For 13 crystals that contain silver, the table gives the electron–phonon coupling constant, formation energy and c-axis Drude plasma energy as obtained from r2SCAN calculations carried out with the unnamed plane-wave code.

<table>
<tr><th>crystal</th><th>structure</th><th>electron–phonon coupling λ</th><th>formation energy (eV/atom)</th><th>c-axis Drude plasma energy (eV)</th></tr>
<tr><td>CuAg3</td><td>I4/mmm</td><td>0.2</td><td>0.090</td><td>9.10</td></tr>
<tr><td>InAg3</td><td>I4/mmm</td><td>0.3</td><td>-0.048</td><td>8.80</td></tr>
<tr><td>CuAg</td><td>WC type</td><td>0.3</td><td>0.156</td><td>8.73</td></tr>
<tr><td>Cu5Ag</td><td>P4/mmm</td><td>0.2</td><td>0.062</td><td>8.65</td></tr>
<tr><td>Al2Cu3Ag</td><td>P3m1</td><td>0.3</td><td>-0.021</td><td>7.85</td></tr>
<tr><td>Ag3Pd</td><td>I4/mmm</td><td>0.1</td><td>-0.073</td><td>7.74</td></tr>
<tr><td>InAg5</td><td>R32</td><td>0.2</td><td>-0.042</td><td>7.57</td></tr>
<tr><td>SrGa2Ag3</td><td>P6/mmm</td><td>0.7</td><td>-0.235</td><td>6.72</td></tr>
<tr><td>SrCuAgGe2</td><td>I-4m2</td><td>0.3</td><td>-0.351</td><td>6.52</td></tr>
<tr><td>In4NiAg</td><td>P4/mmm</td><td>0.3</td><td>-0.123</td><td>6.36</td></tr>
<tr><td>AlAg</td><td>P3m1</td><td>0.4</td><td>-0.011</td><td>6.24</td></tr>
<tr><td>AgPt</td><td>WC type</td><td>0.2</td><td>-0.066</td><td>5.67</td></tr>
<tr><td>Al3Co2Ag</td><td>P4/mmm</td><td>0.2</td><td>-0.359</td><td>4.98</td></tr>
</table>

The highest c-axis Drude plasma energy in the table belongs to CuAg3 (9.10 eV), the lowest to Al3Co2Ag (4.98 eV). There is a general tendency in the table for the c-axis Drude plasma energy to be higher when the formation energy is higher. An exception is found in AlAg and Ag3Pd, where the crystal with the higher formation energy, AlAg (-0.011 eV/atom against -0.073 eV/atom), has the lower c-axis Drude plasma energy, 6.24 eV against 7.74 eV. Averaged over the 5 crystals that contain copper, the c-axis Drude plasma energy is 8.17 eV. For the remaining crystals the mean is 6.76 eV.